### Computed formation energy, band gap, mean nearest-neighbour distance and density for crystals that contain gallium

The table below collects the formation energy, band gap, mean nearest-neighbour distance and density for 11 crystals that contain gallium, computed with LDA in GPAW 26.7.0.

| crystal | structure | formation energy (eV/atom) | band gap (eV) | mean nearest-neighbour distance (Å) | density (g/cm³) |
|---|---|---|---|---|---|
| GaAuTe2 | P-3m1 | −0.0866 | 0.00 | 2.8521 | 9.199 |
| GaAg | CsCl type | 0.0353 | 0.00 | 2.7613 | 9.097 |
| ZnGa2Te4 | I-4 | −0.3332 | 0.84 | 2.6041 | 5.966 |
| LiGaBr4 | Cmmm | −1.2739 | 1.01 | 2.5112 | 4.606 |
| Ga4Sb3P | Amm2 | −0.1517 | 0.00 | 2.4912 | 5.470 |
| AlGa2InAs4 | P3m1 | −0.2971 | 0.00 | 2.4612 | 5.123 |
| Ga2CdS4 | spinel | −0.7163 | 1.43 | 2.4470 | 4.648 |
| GaSe | P6_3mc | −0.5503 | 0.77 | 2.4305 | 5.246 |
| GaBSb2 | P-4m2 | 0.2602 | 0.00 | 2.3778 | 6.083 |
| MgZnGaAgS4 | I-4 | −0.8961 | 1.77 | 2.3234 | 4.046 |
| LiGaS2 | I-42d | −1.1150 | 2.96 | 2.3021 | 3.031 |

There's a trend here: go to a higher density and the formation energy tends to be higher too. Take GaAuTe2 and GaBSb2, though. The density of GaAuTe2 is higher, 9.199 g/cm³ to 6.083 g/cm³, but its formation energy, at −0.0866 eV/atom, is lower than the 0.2602 eV/atom of GaBSb2. If we look down the density column, GaAuTe2 has the highest density, 9.199 g/cm³, while LiGaS2 has the lowest density, 3.031 g/cm³.